Calculated bulk modulus, density and Young's modulus for crystals of space group P4mm

The table holds the bulk modulus, density and Young's modulus of 14 crystals of space group P4mm. All values are my own calculations with PET-OMAD-S, run in UPET. Keep in mind that calculations of this kind do not establish that the crystals can be made. Some exist only on paper.

| crystal | bulk modulus (GPa) | density (g/cm³) | Young's modulus (GPa) |
|---|---|---|---|
| Hf3TiC2N2 | 244.0 | 11.61 | 409 |
| ZrNbCN | 248.5 | 7.59 | 365 |
| Hf2Si2PCl | 126.1 | 8.04 | 202 |
| Hf2Si2PBr | 119.5 | 8.44 | 201 |
| Zr2Ge2SeS | 114.8 | 6.76 | 172 |
| Hf2Zn3Rh3 | 147.4 | 11.68 | 166 |
| WSeO6 | 102.2 | 5.72 | 164 |
| ScAl2InN4 | 205.5 | 5.45 | 159 |
| Al3NiPtRh | 177.0 | 9.27 | 153 |
| Mg2ZnGeS4 | 74.4 | 3.75 | 117 |
| PbTiO3 | 75.6 | 7.97 | 108 |
| Hf2Si2PI | 58.7 | 8.08 | 106 |
| BaZrAg2Sb4 | 59.3 | 7.65 | 69 |
| CsSc2AsC | 33.0 | 3.62 | 35 |

There is a tendency for the bulk modulus to be higher in crystals whose Young's modulus is higher, but it does not hold for every pair. Hf2Si2PBr does not fit this: its Young's modulus is higher than that of ScAl2InN4 (201 GPa against 159 GPa), yet its bulk modulus is lower (119.5 GPa against 205.5 GPa). Another case that does not fit is Zr2Ge2SeS compared with Al3NiPtRh. The Young's modulus of Zr2Ge2SeS is higher (172 GPa for Zr2Ge2SeS, 153 GPa for Al3NiPtRh), while its bulk modulus is lower (114.8 GPa for Zr2Ge2SeS, 177.0 GPa for Al3NiPtRh).